### Point defects in crystals that contain tellurium compared by maximum gap near the Fermi level, distance to the site's neighbours and change in volume per atom

The table below lists the calculated maximum gap near the Fermi level, distance to the site's neighbours and change in volume per atom of 8 point defects in crystals that contain tellurium. All values were obtained with r2SCAN in the unnamed code.

| crystal | crystal structure | defect | max. gap near the Fermi level (eV) | mean distance to neighbours (Å) | change in volume (%) |
|---|---|---|---|---|---|
| Cd2TeSe | P-4m2 | In-doped, cell of 32 atoms | 0.7 | 2.82 | 1.00 |
| Bi2TeO2 | I4/mmm | Sn-doped, cell of 25 atoms | 0.3 | 2.30 | 0.97 |
| Sr2NiTeO6 | I4/m | La-doped, cell of 50 atoms | 1.6 | 2.62 | 0.85 |
| GeTe | R3m | 3.7% Cr | 0.3 | 2.95 | 0.07 |
| PbTe | rock salt | Ca-doped, cell of 32 atoms | 1.1 | 3.23 | -0.21 |
| Cs2MnTe2 | C2/c | Ba-doped, cell of 30 atoms | 2.3 | 3.87 | -2.17 |
| GeSn4Te4Se | Cm | 8.33% Li | 0.2 | 3.16 | -2.21 |
| BeTe | zinc blende | 6.25% S | 2.3 | 2.19 | -2.54 |

Among these crystals, Ba-doped Cs2MnTe2 has the largest distance to the site's neighbours, at 3.87 Å, and BeTe with 6.25% S the smallest, at 2.19 Å. Within this set, distance to the site's neighbours and change in volume per atom vary without an evident link.